A table of electron affinity, minimum direct gap and ionisation energy for films that contain gallium

Below are the electron affinity, minimum direct gap and ionisation energy of 9 films that contain gallium. All values were calculated with HSE06@PBE in GPAW 26.7.0. All structures used here had first been relaxed with r2SCAN.

```
crystal          crystal structure    film  electron affinity (eV)  minimum direct gap (eV)  ionisation energy (eV)
AlGa2As2P(010)                  Cm   5.9 Å                     4.7                    1.429                     5.7
GaIn2P3(010)                  Imm2   6.1 Å                     4.2                    1.628                     5.4
Ga3InAs2P2(010)                 Cm  10.0 Å                     4.0                    1.764                     5.5
Al2GaAsP2(010)                Imm2   9.8 Å                     4.3                    1.880                     5.8
GaP(10-10)                wurtzite  10.0 Å                     3.6                    2.251                     5.7
Ga5P4N(100)                   Imm2   7.4 Å                     3.7                    2.362                     6.1
ZnGa2S4(101)                 I-42m  18.6 Å                     4.1                    3.010                     7.1
GaBN2(11-20)                  P3m1   8.6 Å                     2.7                    3.307                     6.0
CsGaS2(001)                   C2/c   5.5 Å                     1.7                    3.914                     5.6
```

The electron affinity of AlGa2As2P(010), 4.7 eV, is the largest value in the table, and that of CsGaS2(001), 1.7 eV, is the smallest. The electron affinity and the minimum direct gap tend to move in opposite directions: a larger electron affinity usually goes with a smaller minimum direct gap. ZnGa2S4(101) goes against this tendency: its electron affinity is larger than that of GaP(10-10) (4.1 eV against 3.6 eV), yet its minimum direct gap is larger (3.010 eV against 2.251 eV).